This entry collects 9 crystals that contain oxygen. For each one, the mean nearest-neighbour distance and net spin moment per atom were calculated with r2SCAN, and the runs were done in VASP 6.6.1.

```
crystal                    mean nearest-neighbour distance (Å)  net moment per atom (μB)
Pr2SO2 (P-3m1)                                          2.4886                     0.800
Sr2CuWO6 (Fm-3m)                                        2.1082                     0.100
Y3VO6 (P-62m)                                           2.0551                     0.200
InFeO3 (cubic perovskite)                               2.0442                     0.698
La3Al2FeO9 (Cmmm)                                       2.0423                     0.333
MgCd2NiO4 (P3m1)                                        2.0297                     0.257
AlRuBi2O6 (R-3m)                                        1.9991                     0.100
HfTi2VO8 (P-4m2)                                        1.9534                     0.083
Lu2TiNbO7 (Cm)                                          1.9458                     0.091
```

Of all entries, Pr2SO2 has the largest mean nearest-neighbour distance (2.4886 Å) and Lu2TiNbO7 has the smallest mean nearest-neighbour distance (1.9458 Å). Crystals with a larger mean nearest-neighbour distance tend to have a larger net spin moment per atom as well, though the trend has exceptions.

A case that breaks the pattern is Sr2CuWO6. Its mean nearest-neighbour distance of 2.1082 Å is larger than the 2.0423 Å of La3Al2FeO9, and yet its net spin moment per atom, at 0.100 μB, is smaller than the 0.333 μB of La3Al2FeO9. Although the mean nearest-neighbour distance of InFeO3 (2.0442 Å) nearly matches that of MgCd2NiO4 (2.0297 Å), the net spin moment per atom of InFeO3 is 0.698 μB, well away from the 0.257 μB of MgCd2NiO4.